Density and formation energy of crystals that contain selenium

11 crystals that contain selenium. Columns: density and formation energy. Values calculated with PET-OMAD-S, run in UPET 0.3.1. Note on mean atomic mass: derived from the formula only.

```
crystal               density (g/cm³)  mean atomic mass (u)  formation energy (eV/atom)
Mg4Se3S (Pm-3m)                 3.893                    46                     -1.3084
RbK3Se2 (P6/mmm)                2.538                    60                     -0.8162
Zn4SeS3 (Cm)                    4.535                    55                     -0.7800
Na2Bi2SeS3 (Imm2)               5.598                    80                     -0.7327
SnPb4Se5 (I4/mmm)               7.950                   134                     -0.5110
ZnPbSe2 (P3m1)                  6.141                   108                     -0.4335
Zn2CdHg3Se3S3 (P31m)            6.608                    98                     -0.4260
Cd8Te6SeS (Cm)                  5.734                   111                     -0.4167
Pd2TeSe (P-6m2)                 8.910                   105                     -0.3189
BiAs3Te4Se2 (Imm2)              7.004                   110                      0.0032
In4TeSeC2 (R3m)                 6.196                    86                      0.4133
```

Range of formation energy: from -1.3084 eV/atom for Mg4Se3S to 0.4133 eV/atom for In4TeSeC2. In most rows a higher formation energy goes with a higher density. Counterexample: formation energy of Cd8Te6SeS is higher than that of SnPb4Se5 (-0.4167 eV/atom, -0.5110 eV/atom), yet the density of Cd8Te6SeS is lower (5.734 g/cm³, 7.950 g/cm³). In4TeSeC2 and Pd2TeSe also go against the trend: In4TeSeC2 has the higher formation energy (0.4133 eV/atom vs. -0.3189 eV/atom), but its density is lower (6.196 g/cm³ vs. 8.910 g/cm³). Mean formation energy: -0.0798 eV/atom for the 4 crystals that contain tellurium, -0.7154 eV/atom for the others.